What the table holds is the work function and density of states near the Fermi level of 17 films with (110) faces, and every value comes from an r2SCAN+SOC calculation run in the unnamed code. Just so it's clear where the structures come from, they had been relaxed with r2SCAN beforehand, not with the method used for these values.

```
crystal        crystal structure    film  work function (eV)  DOS within 0.2 eV of the Fermi level (states/eV per atom)
ThGe2(110)              I4_1/amd   7.1 Å                3.83                                                      0.444
Ta5RuW4(110)              P4/mmm   9.0 Å                4.79                                                      0.759
YPt2Ge2(110)              P4/nmm   6.3 Å                4.35                                                      0.604
Th3LaZn2(110)               Fmm2   7.3 Å                3.12                                                      1.053
TaAl5Rh4(110)             P4/mmm   6.2 Å                4.65                                                      0.609
TiNb2Mo3(110)             P4/mmm   9.0 Å                4.52                                                      0.988
ThSi2(110)              I4_1/amd   5.8 Å                3.67                                                      0.531
SrCu2Sb2(110)             P4/nmm   9.0 Å                4.07                                                      0.414
Pt5Rh(110)                P4/mmm   5.8 Å                5.55                                                      1.532
Ag4TeSe5(110)               I4/m   6.2 Å                5.33                                                      0.601
TaC(110)             zinc blende   3.4 Å                4.45                                                      1.019
Ru2Mo(110)                  C2/m  10.5 Å                4.12                                                      0.938
Ag8Au(110)                I4/mmm  12.2 Å                4.23                                                      0.288
Ta8Au(110)                I4/mmm   6.8 Å                4.75                                                      1.183
ThS(110)               rock salt  10.0 Å                3.03                                                      0.869
Li2GaAu(110)               F-43m  10.9 Å                3.87                                                      0.334
Th(110)                      fcc  10.5 Å                3.04                                                      1.688
```

If we look down the work function column, Pt5Rh(110) has the largest work function, 5.55 eV, while ThS(110) has the smallest work function, 3.03 eV. As for density of states near the Fermi level and work function, I can't see a clear link between them in these numbers. Split the table into the 5 crystals that contain thorium and the others, and the mean work function is 3.34 eV for the first group and 4.56 eV for the second.